Calculated Poisson's ratio, bulk modulus and mean nearest-neighbour distance of crystals that contain selenium

In this exercise we examine 13 crystals that contain selenium. The table reports their Poisson's ratio, bulk modulus and mean nearest-neighbour distance, each calculated with PET-OMAD-S as implemented in UPET 0.3.1.

| crystal | Poisson's ratio | bulk modulus (GPa) | mean nearest-neighbour distance (Å) |
|---|---|---|---|
| Zn3BeSeS3 (P3m1) | 0.2922 | 75.8 | 2.25 |
| ZnCd2HgSe2S2 (Aem2) | 0.3600 | 58.0 | 2.47 |
| YTlSe2 (R-3m) | 0.2682 | 42.4 | 2.95 |
| Bi8Se3S (P3m1) | 0.3613 | 45.9 | 2.99 |
| Sn6Te2Se3S (Pm) | 0.2879 | 46.0 | 2.95 |
| Sc2GeSeS3 (Imm2) | 0.2468 | 64.5 | 2.53 |
| Cd2SeS (R3m) | 0.3732 | 55.0 | 2.55 |
| ZnHg5SeS5 (P2) | 0.3686 | 59.0 | 2.46 |
| MgAu2SnSe4 (C2/m) | 0.3696 | 52.6 | 2.63 |
| Ge8TeSe7 (C2/m) | 0.2769 | 61.1 | 2.78 |
| AlInSe2 (C2/c) | 0.2837 | 22.9 | 2.59 |
| Pb3SeS2 (I4/mmm) | 0.2984 | 51.3 | 2.95 |
| Cd2SeS (P3m1) | 0.3720 | 54.9 | 2.55 |

Of the crystals in the table, Bi8Se3S has the largest mean nearest-neighbour distance, at 2.99 Å, and Zn3BeSeS3 the smallest, at 2.25 Å. The mean nearest-neighbour distance and the bulk modulus tend to move in opposite directions: where the mean nearest-neighbour distance is larger, the bulk modulus is mostly lower. One exception is Pb3SeS2. Its mean nearest-neighbour distance of 2.95 Å exceeds the 2.59 Å of AlInSe2, while its bulk modulus, at 51.3 GPa, is higher than that of AlInSe2, at 22.9 GPa.